Lattice parameter a and bulk modulus for a set of crystals with the Heusler structure that contain silver

The following table summarises the lattice parameter a and bulk modulus obtained so far for 6 crystals with the Heusler structure that contain silver. Every value comes from a calculation with r2SCAN, run in VASP.

| crystal | a (Å) | bulk modulus (GPa) |
|---|---|---|
| Ni2AgGe | 5.911 | 168.1 |
| MgAlAg2 | 6.454 | 92.2 |
| MgCdAg2 | 6.642 | 81.3 |
| MgInAg2 | 6.691 | 80.7 |
| MgScAg2 | 6.712 | 80.5 |
| LaMg2Ag | 7.233 | 46.8 |

The lattice parameter a ranges from 5.911 Å for Ni2AgGe up to 7.233 Å for LaMg2Ag. Without a single exception, the crystals fall in opposite sequences when they are ranked by bulk modulus and by lattice parameter a.